Crystals that contain zirconium: Debye temperature, elastic constant C12, elastic constant C33 and formation energy

The table below lists the Debye temperature, elastic constant C12, elastic constant C33 and formation energy of 7 crystals that contain zirconium, all calculated with MACE-MPA-0+D3(BJ) in MACE.

| crystal | structure | elastic Debye temperature (K) | C12 (GPa) | C33 (GPa) | formation energy (eV/atom) |
|---|---|---|---|---|---|
| Zr3Si3N8 | P-6 | 279 | 115 | 240 | -1.1798 |
| Ba2ZrPbO6 | P4/mmm | 418 | 98 | 249 | -2.7034 |
| ZrCdAu6S6 | R3 | 149 | 26 | 55 | -0.2579 |
| ZrPbBi2O6 | R3 | 195 | 118 | 66 | -1.9809 |
| ZrHfGe2O8 | I-4m2 | 516 | 81 | 427 | -2.7760 |
| Zr5SiN8 | R-3m | 489 | 153 | 281 | -1.3839 |
| NaLaZr2O6 | P4/mmm | 504 | 84 | 335 | -3.3135 |

Sorted from the highest formation energy to the lowest formation energy, the list starts with ZrCdAu6S6 at -0.2579 eV/atom and ends with NaLaZr2O6 at -3.3135 eV/atom. Most crystals with a higher formation energy show a lower Debye temperature, but this holds as a tendency rather than a rule. The tendency does not hold for Zr3Si3N8 and ZrPbBi2O6. The formation energy of Zr3Si3N8 is higher, -1.1798 eV/atom compared with -1.9809 eV/atom, but its Debye temperature, 279 K, is higher than that of ZrPbBi2O6, 195 K. For the 4 crystals that contain oxygen, the formation energy averages -2.6934 eV/atom, compared with -0.9405 eV/atom for all the others.